### Calculated density of states near the Fermi level and mean nearest-neighbour distance of films that contain titanium

We consider 15 films that contain titanium. For each of them, density of states near the Fermi level and mean nearest-neighbour distance were calculated with PBEsol, using Quantum ESPRESSO.

```
crystal          crystal structure                     film  DOS within 0.2 eV of the Fermi level (states/eV per atom)  mean nearest-neighbour distance (Å)
TiTa2C3(100)                  C2/m                    6.6 Å                                                       0.23                                2.133
TiNiSi4(11-20)                R-3m                    7.3 Å                                                       0.48                                2.322
TiMoN2(11-20)                P-6m2                    8.5 Å                                                       0.53                                2.061
ZrHf2Ti2N5(010)               Imm2                    4.4 Å                                                       0.57                                2.135
Ti2VN3(110)                 I4/mmm                    8.3 Å                                                       0.59                                2.009
TiTaRu2(100)                  Pmma                    8.8 Å                                                       0.61                                2.591
TiWSi2(100)                   Imm2                    4.6 Å                                                       0.65                                2.519
Hf2TiNbSi4(100)                  –   7 Å, Nb at the surface                                                       0.66                                2.483
Ti4Al2CN(10-10)              P-3m1                   10.4 Å                                                       0.71                                2.225
Ti3ZnFe2(110)                    –  12 Å, Zn at the surface                                                       0.77                                2.514
TiFeRu2(110)                     –   9 Å, Fe at the surface                                                       0.78                                2.514
TiMoSi2(010)                P2_1/m                    8.0 Å                                                       0.81                                2.459
TiWGe(10-10)                 P-62m                    6.1 Å                                                       0.94                                2.521
TiW2(11-20)              CdI2 type                    8.9 Å                                                       1.06                                2.625
Ti2Ga(10-10)              P6_3/mmc                    3.9 Å                                                       2.07                                2.585
```

There is a general trend between the density of states near the Fermi level and the mean nearest-neighbour distance. It is not strict, but a higher density of states near the Fermi level mostly means a larger mean nearest-neighbour distance. An example against the trend is TiMoSi2(010) compared with TiTaRu2(100). With 0.81 states/eV per atom against 0.61 states/eV per atom, TiMoSi2(010) has the higher density of states near the Fermi level. Its mean nearest-neighbour distance, however, is smaller: 2.459 Å against 2.591 Å. Of all the crystals, Ti2Ga(10-10) has the highest density of states near the Fermi level, with 2.07 states/eV per atom. At the other end stands TiTa2C3(100), with 0.23 states/eV per atom.